The formation energy, volume per atom and density of 10 crystals that contain sodium were calculated with SevenNet-l3i5 in SevenNet, and the results are collected in the following table.

| crystal | structure | formation energy (eV/atom) | volume per atom (Å³) | density (g/cm³) |
|---|---|---|---|---|
| Na7LiO8 | C2/m | -1.056 | 12.3 | 2.491 |
| Na2Sn2O5 | P4/mmm | -1.489 | 14.2 | 4.721 |
| NaClO3 | P2_13 | -0.680 | 14.9 | 2.366 |
| Na6CO | P-6m2 | 0.101 | 17.7 | 1.942 |
| Na2Mg2SeC | Pmm2 | -0.111 | 22.2 | 2.310 |
| NaAlGa | P4/nmm | -0.128 | 22.2 | 2.979 |
| Na2MgCl4 | Pbam | -1.859 | 23.0 | 2.192 |
| Na4SiGeS5O | Cm | -1.126 | 23.4 | 2.184 |
| NaBr | rock salt | -1.653 | 27.5 | 3.102 |
| BaNa2CdSb2 | Pmc2_1 | -0.637 | 32.0 | 4.663 |

With 0.101 eV/atom, Na6CO has the highest formation energy of all entries, whereas the formation energy of Na2MgCl4, -1.859 eV/atom, is the lowest. The density shows no systematic dependence on the formation energy for these crystals.